For 7 crystals that contain lead, the density of states near the Fermi level and Fermi velocity below were computed with PW91 using Quantum ESPRESSO. Structures: relaxed with PBE before these calculations. The mean atomic mass follows directly from the formula.

\begin{tabular}{lrrrr}
\hline
crystal & structure & mean atomic mass (u) & DOS within 0.2 eV of the Fermi level (states/eV per atom) & mean Fermi velocity (×10⁵ m/s) \\
\hline
MgPb & P4/mmm & 115.8 & 0.449 & 11.914 \\
GePb2C & P-4m2 & 124.8 & 0.367 & 4.132 \\
SnPbBiP & R3m & 141.5 & 0.413 & 6.974 \\
GeSnPb2 & R3m & 151.4 & 0.277 & 5.900 \\
SnPb & I-4m2 & 163.0 & 0.586 & 11.485 \\
SnPb & R-3m & 163.0 & 0.540 & 12.619 \\
SnPb & CsCl type & 163.0 & 0.637 & 12.131 \\
\hline
\end{tabular}

At the extremes of Fermi velocity stand SnPb (R-3m) with 12.619 ×10⁵ m/s and GePb2C with 4.132 ×10⁵ m/s. The density of states near the Fermi level mostly rises with the Fermi velocity: a higher Fermi velocity tends to come with a higher density of states near the Fermi level. The trend fails for MgPb against SnPb (I-4m2). With the higher Fermi velocity (11.914 ×10⁵ m/s against 11.485 ×10⁵ m/s), MgPb has the lower density of states near the Fermi level (0.449 states/eV per atom against 0.586 states/eV per atom). MgPb and SnPb (CsCl type) almost match in Fermi velocity (11.914 ×10⁵ m/s against 12.131 ×10⁵ m/s). Their densities of states near the Fermi level, 0.449 states/eV per atom and 0.637 states/eV per atom, do not.